## Crystals of two elements: net spin moment per atom, density of states near the Fermi level and degree of spin polarisation near the Fermi level

The net spin moment per atom, density of states near the Fermi level and degree of spin polarisation near the Fermi level of 6 crystals of two elements were computed at the RPBE level with PySCF. The table below collects the results. Structural relaxation had been done earlier with PBE, and those structures were used as input.

| crystal | structure | net moment per atom (μB) | DOS within 0.2 eV of the Fermi level (states/eV per atom) | degree of spin polarisation (%) |
|---|---|---|---|---|
| FePt3 | Cu3Au type | 1.105 | 0.94 | 29.3 |
| FePd3 | Cu3Au type | 1.074 | 0.77 | 43.3 |
| CrB2 | P6/mmm | 0.536 | 0.64 | 52.7 |
| FeNi3 | Cu3Au type | 1.234 | 0.71 | 59.2 |
| FeCo3 | Cu3Au type | 1.901 | 0.93 | 67.3 |
| ErSb | rock salt | 1.373 | 8.45 | 96.3 |

As a tendency, the net spin moment per atom was larger for crystals with a higher degree of spin polarisation near the Fermi level. Against this tendency, the net spin moment per atom of CrB2 (0.536 μB) was smaller than that of FePt3 (1.105 μB), even though its degree of spin polarisation near the Fermi level was higher (52.7 % against 29.3 %). For FeNi3 1.234 μB, FePd3 1.074 μB, FePt3 1.105 μB, in which one element moved down its group, the net spin moment per atom did not follow a single direction. The largest net spin moment per atom was found for FeCo3, at 1.901 μB. The smallest net spin moment per atom belonged to CrB2, at 0.536 μB.